Density, formation energy, mean nearest-neighbour distance and band gap of crystals that contain lutetium

The table lists density, formation energy, mean nearest-neighbour distance and band gap for 15 crystals that contain lutetium. All values were calculated with PBEsol in CP2K 2026.2.

```
crystal      structure  density (g/cm³)  formation energy (eV/atom)  mean nearest-neighbour distance (Å)  band gap (eV)
LuTl3       Cu3Au type            12.84                     -0.1894                                3.303          0.000
LuCo6Ge6        P6/mmm             9.40                     -0.3415                                2.448          0.000
Lu2BiAs         P4/nmm             9.01                     -0.6572                                2.770          0.000
LuCo4P2       P4_2/mnm             9.47                     -0.8106                                2.305          0.000
LuNi4P2       P4_2/mnm             9.11                     -0.9021                                2.334          0.000
LuInN2          P4/mmm            10.11                     -0.9091                                2.350          0.000
Lu3MgO           Pm-3m             9.34                     -1.1843                                2.517          0.000
CsLuSe2           R-3m             6.33                     -1.6702                                3.006          1.742
Lu3GeN3O2         Fmm2            10.49                     -1.9158                                2.023          2.467
LuPO4         I4_1/amd             6.50                     -3.0172                                1.673          5.827
LaLuTaNbO8          P2             7.82                     -3.2528                                1.981          3.441
LuAlO3             R3c             8.21                     -3.3334                                1.943          5.079
LuScTa2O8           P2             8.28                     -3.3413                                1.953          4.156
LaLuO3            C2/m             8.26                     -3.4442                                2.251          3.725
La2LuYO6            Pm             7.28                     -3.4777                                2.258          3.813
```

For LuTl3, the mean nearest-neighbour distance is 3.303 Å. No other crystal in the table reaches this value. At the other end, LuPO4 has the smallest mean nearest-neighbour distance, 1.673 Å. Crystals with a larger band gap mostly have a smaller mean nearest-neighbour distance. Compare CsLuSe2 with LuCo4P2. The band gap is 1.742 eV for CsLuSe2 and 0.000 eV for LuCo4P2, so it is larger for CsLuSe2. The mean nearest-neighbour distance is 3.006 Å for CsLuSe2 and 2.305 Å for LuCo4P2, which is larger for CsLuSe2. A further exception concerns La2LuYO6 and Lu3GeN3O2. Of the two, La2LuYO6 has the larger band gap: 3.813 eV compared with 2.467 eV. Yet the mean nearest-neighbour distance of La2LuYO6 is larger than that of Lu3GeN3O2: 2.258 Å compared with 2.023 Å. Calculations of this kind do not establish that a crystal can be made. Some of the crystals here exist only on paper.